Elk 10.4.9 was used to calculate density of states near the Fermi level and net spin moment per atom at the PBEsol level for 10 crystals of three elements, and the table reports the values obtained. The crystal structures were relaxed beforehand with PBE.

| crystal | structure | DOS within 0.2 eV of the Fermi level (states/eV per atom) | net moment per atom (μB) |
|---|---|---|---|
| GdAlCu | P6_3/mmc | 0.90 | 2.4 |
| DyPdBi | half-Heusler | 2.90 | 1.6 |
| MnPtSb | half-Heusler | 0.31 | 1.3 |
| MnBC | P-6m2 | 0.32 | 1.2 |
| MnNiBi2 | P-3m1 | 0.69 | 1.0 |
| LaFeO3 | cubic perovskite | 0.48 | 0.6 |
| InFeO3 | cubic perovskite | 0.46 | 0.6 |
| NiMoSi | half-Heusler | 1.04 | 0.5 |
| VNiSi | half-Heusler | 1.36 | 0.3 |
| TaCrN2 | P-3m1 | 0.60 | 0.0 |

The values of density of states near the Fermi level and net spin moment per atom in the table are not related in a clear way. The largest net spin moment per atom in the table belongs to GdAlCu (2.4 μB), the smallest to TaCrN2 (0.0 μB).